A table of density, mean nearest-neighbour distance and elastic constant C11 for crystals that contain niobium

We calculated the density, mean nearest-neighbour distance and elastic constant C11 of 16 crystals that contain niobium with AM05, using SIESTA 5.4.2, and collected the results in the table below. Mean atomic masses were taken from the formulas rather than calculated.

```json
[
  {"crystal": "NbCu3S4", "structure": "P-43m", "density (g/cm³)": 4.17, "mean nearest-neighbour distance (Å)": 2.3263, "mean atomic mass (u)": 51, "C11 (GPa)": 100.4},
  {"crystal": "NbN", "structure": "I4_1md", "density (g/cm³)": 8.32, "mean nearest-neighbour distance (Å)": 2.2071, "mean atomic mass (u)": 53, "C11 (GPa)": 744.3},
  {"crystal": "NbAs", "structure": "I4_1md", "density (g/cm³)": 8.08, "mean nearest-neighbour distance (Å)": 2.6087, "mean atomic mass (u)": 84, "C11 (GPa)": 290.5},
  {"crystal": "TaNbC2", "structure": "P4/mmm", "density (g/cm³)": 11.29, "mean nearest-neighbour distance (Å)": 2.2190, "mean atomic mass (u)": 74, "C11 (GPa)": 600.8},
  {"crystal": "NbCu3Se4", "structure": "P-43m", "density (g/cm³)": 5.49, "mean nearest-neighbour distance (Å)": 2.4551, "mean atomic mass (u)": 75, "C11 (GPa)": 74.9},
  {"crystal": "NbP", "structure": "I4_1md", "density (g/cm³)": 6.63, "mean nearest-neighbour distance (Å)": 2.5170, "mean atomic mass (u)": 62, "C11 (GPa)": 349.5},
  {"crystal": "NbN", "structure": "rock salt", "density (g/cm³)": 8.42, "mean nearest-neighbour distance (Å)": 2.1925, "mean atomic mass (u)": 53, "C11 (GPa)": 711.9},
  {"crystal": "NbO", "structure": "Pm-3m", "density (g/cm³)": 7.36, "mean nearest-neighbour distance (Å)": 2.0966, "mean atomic mass (u)": 54, "C11 (GPa)": 589.0},
  {"crystal": "NbC", "structure": "rock salt", "density (g/cm³)": 7.91, "mean nearest-neighbour distance (Å)": 2.2245, "mean atomic mass (u)": 52, "C11 (GPa)": 723.7},
  {"crystal": "NbCu3Te4", "structure": "P-43m", "density (g/cm³)": 6.30, "mean nearest-neighbour distance (Å)": 2.6112, "mean atomic mass (u)": 99, "C11 (GPa)": 59.8},
  {"crystal": "NbNiSi", "structure": "half-Heusler", "density (g/cm³)": 6.75, "mean nearest-neighbour distance (Å)": 2.4305, "mean atomic mass (u)": 60, "C11 (GPa)": 294.5},
  {"crystal": "BaNbO3", "structure": "cubic perovskite", "density (g/cm³)": 6.77, "mean nearest-neighbour distance (Å)": 2.2125, "mean atomic mass (u)": 56, "C11 (GPa)": 354.5},
  {"crystal": "BaSr2Nb3O9", "structure": "P-3m1", "density (g/cm³)": 6.16, "mean nearest-neighbour distance (Å)": 2.1821, "mean atomic mass (u)": 49, "C11 (GPa)": 310.4},
  {"crystal": "NbN", "structure": "WC type", "density (g/cm³)": 8.31, "mean nearest-neighbour distance (Å)": 2.2177, "mean atomic mass (u)": 53, "C11 (GPa)": 604.5},
  {"crystal": "NbP", "structure": "WC type", "density (g/cm³)": 6.60, "mean nearest-neighbour distance (Å)": 2.5234, "mean atomic mass (u)": 62, "C11 (GPa)": 281.2},
  {"crystal": "LiNbO3", "structure": "R3c", "density (g/cm³)": 4.59, "mean nearest-neighbour distance (Å)": 1.9268, "mean atomic mass (u)": 30, "C11 (GPa)": 189.9}
]
```

NbN (I4_1md) has the highest elastic constant C11 in the table, at 744.3 GPa. NbCu3Te4 has the lowest elastic constant C11, at 59.8 GPa. Crystals with a higher density tend to have a higher elastic constant C11 as well.

NbAs and NbP (I4_1md) go against this. NbAs has the higher density (8.08 g/cm³ against 6.63 g/cm³), yet its elastic constant C11 is lower (290.5 GPa against 349.5 GPa). Along NbN (I4_1md) 744.3 GPa, NbP (I4_1md) 349.5 GPa, NbAs 290.5 GPa, where only one element changes down its group, the elastic constant C11 drops step by step.